## Lattice parameter a and minimum optical phonon frequency of crystals of space group P-42m, calculated values

I calculated the lattice parameter a and minimum optical phonon frequency of 6 crystals of space group P-42m with r2SCAN in the unnamed code. The results are in the table. The mean atomic masses are taken from the formulas and were not calculated.

| crystal | a (Å) | mean atomic mass (u) | min. optical phonon at Γ (cm⁻¹) |
|---|---|---|---|
| InAuO | 5.02 | 109.26 | -63.64 |
| LiTaCu2Te4 | 5.94 | 103.17 | 58.92 |
| LiTaCu2S4 | 5.49 | 55.40 | 86.28 |
| Cu2ZnSnS4 | 5.41 | 54.93 | 69.47 |
| ScAlIn2N4 | 4.83 | 44.70 | 122.23 |
| GeSnC6 | 4.13 | 32.93 | 212.67 |

As a tendency, a higher mean atomic mass goes with a lower minimum optical phonon frequency. Not every pair follows the tendency. LiTaCu2S4 has a higher mean atomic mass than Cu2ZnSnS4 (55.40 u against 54.93 u), yet its minimum optical phonon frequency of 86.28 cm⁻¹ is higher than the 69.47 cm⁻¹ of Cu2ZnSnS4.

Read any negative phonon frequency in the table as imaginary. An imaginary frequency means the structure is not stable in this form. These results say nothing about whether every crystal here can be made, and some exist only on paper.